# Crystals of three elements: density and mean nearest-neighbour distance

The table below lists density and mean nearest-neighbour distance for 12 crystals of three elements. All values were calculated with rev-vdW-DF2 in CP2K.

| crystal | structure | density (g/cm³) | mean nearest-neighbour distance (Å) |
|---|---|---|---|
| ZrHf3N4 | P4/mmm | 12.152 | 2.2501 |
| Nb2SeS | Pmm2 | 7.236 | 2.5505 |
| Ti3WTe8 | Imm2 | 6.709 | 2.7877 |
| ScInN2 | Amm2 | 6.357 | 2.2591 |
| AlMoB | Cmcm | 6.350 | 2.1617 |
| ZrSeS | R3m | 4.605 | 2.6031 |
| NaNbO3 | P4/mbm | 4.484 | 2.0988 |
| Nb3SnS8 | Imm2 | 4.444 | 2.5002 |
| TiGeO3 | R-3 | 3.928 | 1.9309 |
| Si3SnC2 | Cm | 3.844 | 1.9759 |
| AlBAs2 | P-62m | 3.693 | 2.0871 |
| LiAlC | half-Heusler | 2.580 | 2.1255 |

The density of ZrHf3N4 is the highest in the set (12.152 g/cm³). The density of LiAlC is the lowest (2.580 g/cm³). The trend is positive. Crystals whose mean nearest-neighbour distance is larger usually show a higher density. ZrSeS and ZrHf3N4 go against this. ZrSeS has the larger mean nearest-neighbour distance (2.6031 Å against 2.2501 Å), yet its density is lower: 4.605 g/cm³ against 12.152 g/cm³. Compare ZrHf3N4 and ScInN2. Mean nearest-neighbour distance: 2.2501 Å and 2.2591 Å, almost equal. Density: 12.152 g/cm³ and 6.357 g/cm³, clearly apart.